We calculated the densities of states near the Fermi level of 17 crystals that contain cadmium with PW91, using FLEUR MaX-R8.1, and the results are collected in the following table. All structures used here were relaxed beforehand with PBEsol. The mean atomic mass listed in the table follows from the composition and requires no calculation.

```
crystal    structure  DOS within 0.2 eV of the Fermi level (states/eV per atom)  mean atomic mass (u)
NaCdO2          R-3m                                                      1.373                 41.85
Ti4CdP4S      I4/mmm                                                      0.760                 45.98
ZnCdCu2O4     P4/mmm                                                      0.490                 46.11
CdCuO2          P3m1                                                      0.798                 51.99
NaCdSi        P4/nmm                                                      0.397                 54.49
MgCdSi         I-4m2                                                      0.479                 54.93
TiCdAg2O4      P-3m1                                                      0.876                 55.00
LiCd           Fd-3m                                                      0.326                 59.67
ZnCdSn2O4     P4/mmm                                                      0.172                 59.90
MgCdGe         I-4m2                                                      0.465                 69.78
Ba2CdHgO4     P4/mmm                                                      0.150                 81.46
CdAg3           Pnnm                                                      0.270                109.00
InCd3           Immm                                                      0.320                113.01
CdSnSb2         P3m1                                                      0.262                118.66
InCdAu2Sn      P-6m2                                                      0.354                147.98
CdAuPdPt        P2/m                                                      0.484                152.72
CdAu       CsCl type                                                      0.248                154.69
```

Among the crystals considered, NaCdO2 has the highest density of states near the Fermi level (1.373 states/eV per atom) and Ba2CdHgO4 the lowest (0.150 states/eV per atom). The data indicate an inverse tendency: where the mean atomic mass is higher, the density of states near the Fermi level is mostly lower. One departure from the trend involves CdAuPdPt and ZnCdSn2O4: CdAuPdPt has the higher mean atomic mass of the two (152.72 u versus 59.90 u) but the higher density of states near the Fermi level (0.484 states/eV per atom versus 0.172 states/eV per atom).